## Transverse speed of sound and formation energy of crystals of four elements: calculated values

The following table gives calculated values of the transverse speed of sound and formation energy for 11 crystals of four elements. All calculations were carried out with PET-OMAD-S in UPET.

```
crystal     structure  transverse speed of sound (km/s)  formation energy (eV/atom)
Ti6GaSiB          P-6                              4.14                      −0.583
Na3LiH8N4          C2                              2.01                      −0.439
Y2ScAlN4         P2/m                              4.55                      −1.635
Cu2ZnSnSe4      I-42m                              2.05                      −0.365
Ta2NbW3C5          P1                              3.43                      −0.316
Zr2Ti2NbN5       Immm                              4.40                      −1.771
GaCu2BTe4         I-4                              2.19                      −0.014
CsKPtC2          P2/c                              1.88                      −0.036
HfTa6NbC4          Cm                              2.71                      −0.646
Ca4InAuN2        Amm2                              2.25                      −0.793
Hg4Te2SeS        P3m1                              1.23                      −0.137
```

The transverse speed of sound ranged from 1.23 km/s for Hg4Te2SeS to 4.55 km/s for Y2ScAlN4. Where the formation energy was higher, the transverse speed of sound was mostly lower. This did not hold for Ti6GaSiB and Ca4InAuN2. The formation energy of Ti6GaSiB was higher (−0.583 eV/atom against −0.793 eV/atom), while its transverse speed of sound was higher (4.14 km/s against 2.25 km/s). The tendency was likewise broken by Ta2NbW3C5 when set beside Na3LiH8N4. Its formation energy was higher, −0.316 eV/atom as opposed to −0.439 eV/atom for Na3LiH8N4, while its transverse speed of sound was higher, 3.43 km/s as opposed to 2.01 km/s.